## Crystals that contain lithium: maximum zone-centre phonon frequency without LO shift, birefringence and mean nearest-neighbour distance

Here are 15 crystals that contain lithium, each with its maximum zone-centre phonon frequency without LO shift, birefringence and mean nearest-neighbour distance. The numbers come from calculations with PBE, run in the unnamed code.

| crystal | structure | max. phonon at Γ, no LO shift (cm⁻¹) | birefringence, extraordinary less ordinary index | mean nearest-neighbour distance (Å) |
|---|---|---|---|---|
| LiNO3 | R-3c | 1345 | -0.2699 | 1.4473 |
| LiAgF2 | R-3m | 458 | -0.2539 | 2.0625 |
| LiAlO2 | R-3m | 704 | -0.0585 | 1.9780 |
| LiBr | rock salt | 141 | 0.0000 | 2.7555 |
| Li2Se | antifluorite | 338 | 0.0000 | 2.6008 |
| Li2Te | antifluorite | 293 | 0.0000 | 2.8211 |
| Li2S | antifluorite | 372 | 0.0000 | 2.4706 |
| Li2O | antifluorite | 519 | 0.0000 | 2.0032 |
| BaLiF3 | cubic perovskite | 348 | 0.0000 | 2.1849 |
| Li3SI | R3 | 462 | 0.0000 | 2.5370 |
| LiI | wurtzite | 291 | 0.0113 | 2.7884 |
| Li2TiF6 | P4_2/mnm | 674 | 0.0202 | 1.9255 |
| Li2ZrTeO6 | R3 | 761 | 0.0553 | 1.9725 |
| LiYTe2 | R3m | 271 | 0.0861 | 2.8616 |
| LiHF2 | R-3m | 1544 | 0.0994 | 1.3735 |

The birefringence is highest for LiHF2 (0.0994) and lowest for LiNO3 (-0.2699). There is no clear link between the mean nearest-neighbour distance and the birefringence in these crystals.